Below are the effective electron mass and band gap of 6 crystals that contain molybdenum, obtained from LAK calculations in VASP. The calculations rest on structures relaxed earlier with PBEsol.

| crystal | structure | electron mass (mₑ) | band gap (eV) |
|---|---|---|---|
| MoTeO6 | P4mm | 0.33 | 0.92 |
| WMo2TeO12 | Cm | 0.59 | 1.44 |
| CaMoSnO6 | P312 | 0.93 | 2.50 |
| CaHfMoO6 | P312 | 1.84 | 3.07 |
| CaTiMoO6 | P312 | 2.59 | 3.11 |
| CaZrMoO6 | P312 | 2.16 | 3.11 |

Crystals with a larger effective electron mass tend to have a larger band gap as well. No crystal in the table exceeds CaTiMoO6 in effective electron mass, at 2.59 mₑ, and none falls below MoTeO6, at 0.33 mₑ. The effective electron mass decreases steadily down the group in CaTiMoO6 2.59 mₑ, CaZrMoO6 2.16 mₑ, CaHfMoO6 1.84 mₑ.